We computed the electron affinity, minimum direct gap and ionisation energy of 7 sheets that contain germanium with PBE in GPAW 26.7.0. The values are listed below. We did not relax the structures again. They had already been relaxed with rev-vdW-DF2.

| crystal | form | electron affinity (eV) | minimum direct gap (eV) | ionisation energy (eV) |
|---|---|---|---|---|
| GeC | single layer | 2.692 | 2.1 | 4.83 |
| GeI2 | 4 layers | 3.780 | 2.1 | 5.78 |
| TiGeO3 | 2 layers | 3.903 | 1.7 | 5.26 |
| Ge2PBr | 2 layers | 4.303 | 1.2 | 5.47 |
| Ge2SeS | 4 layers | 3.570 | 1.1 | 4.68 |
| Ge2NCl | 2 layers | 4.376 | 1.1 | 5.28 |
| Sc2Ge2S5 | 2 layers | 5.050 | 1.0 | 6.05 |

Looking down the table, one sees that the electron affinity mostly follows the ionisation energy: crystals with a higher ionisation energy usually have a larger electron affinity. GeI2 is an exception to this trend: its ionisation energy is higher than that of Ge2NCl (5.78 eV against 5.28 eV), yet its electron affinity is smaller (3.780 eV against 4.376 eV). The electron affinity is largest for Sc2Ge2S5 (5.050 eV) and smallest for GeC (2.692 eV).